Worked example: maximum atomic spin moment and density of states near the Fermi level of point defects in crystals that contain vanadium

For 8 point defects in crystals that contain vanadium, the maximum atomic spin moment and density of states near the Fermi level are given in the following table. The values were obtained from calculations with PBE in SIESTA. Before these calculations, the crystal structures had been relaxed with PBEsol.

```
crystal   crystal structure                                     defect  max. spin moment of an atom (μB)  DOS within 0.4 eV of the Fermi level (states/eV per atom)
V2Al3As3                R32                                   16.7% Mg                             1.445                                                      0.553
ZrVAl6               P4/mmm               Zr vacancy, cell of 31 atoms                             1.690                                                      0.534
V6O7F5                 Amm2           C interstitial, cell of 37 atoms                             2.018                                                      0.469
VTl2CS                P-6m2                  P-doped, cell of 35 atoms                             1.245                                                      0.448
VO2                P4_2/mnm           B interstitial, cell of 25 atoms                             1.411                                                      0.379
NbV2WO8                Cmm2  V vacancy (site 1 of 2), cell of 23 atoms                             1.469                                                      0.356
HfVO4                  Cmmm                 In-doped, cell of 24 atoms                             0.931                                                      0.303
VSi5C6                P-4m2                                     10% Sb                             0.656                                                      0.243
```

It can be seen that density of states near the Fermi level and maximum atomic spin moment mostly rise together: the crystals with a higher density of states near the Fermi level usually have a larger maximum atomic spin moment. An exception to this tendency is formed by V2Al3As3 with 16.7% Mg and the C interstitial in V6O7F5. The density of states near the Fermi level of V2Al3As3 with 16.7% Mg is higher (0.553 states/eV per atom against 0.469 states/eV per atom), yet its maximum atomic spin moment (1.445 μB) is smaller than that of the C interstitial in V6O7F5 (2.018 μB). For V2Al3As3 with 16.7% Mg, the density of states near the Fermi level is highest in the table, at 0.553 states/eV per atom. For VSi5C6 with 10% Sb, it is lowest, at 0.243 states/eV per atom.